For 11 crystals of three elements, this entry gives density, volume per atom and density of states near the Fermi level as obtained from BEEF-vdW calculations in VASP. The mean atomic mass is not a calculated result. It follows from the chemical formula.

\begin{tabular}{lrrrrr}
\hline
crystal & structure & density (g/cm³) & volume per atom (Å³) & DOS within 0.2 eV of the Fermi level (states/eV per atom) & mean atomic mass (u) \\
\hline
NbSiC2 & P6\_3mc & 4.86 & 12.4 & 0.46 & 36.25 \\
TaSiC2 & P6\_3mc & 7.79 & 12.4 & 0.38 & 58.26 \\
HfNb2C3 & P-3m1 & 9.49 & 11.7 & 0.30 & 66.72 \\
NiPtSi2 & Pmn2\_1 & 9.22 & 14.0 & 0.28 & 77.49 \\
AlCu2Sn3 & Fmm2 & 6.97 & 20.3 & 0.40 & 85.03 \\
PdPtSi2 & Pmc2\_1 & 9.67 & 15.4 & 0.29 & 89.42 \\
ScInTe2 & R-3m & 5.32 & 32.4 & 0.22 & 103.74 \\
TiTa3Si2 & Fmm2 & 11.18 & 16.0 & 0.63 & 107.81 \\
ZrTa3Si2 & Fmm2 & 11.31 & 16.9 & 0.60 & 115.04 \\
TaInRu2 & Heusler & 12.67 & 16.3 & 0.16 & 124.48 \\
HfTa3Si2 & Fmm2 & 12.86 & 16.7 & 0.58 & 129.58 \\
\hline
\end{tabular}

Across these crystals, densities and densities of states near the Fermi level vary without evident connection. A mean density of states near the Fermi level of 0.46 states/eV per atom holds for the 7 crystals that contain silicon. For the remaining crystals it is 0.27 states/eV per atom.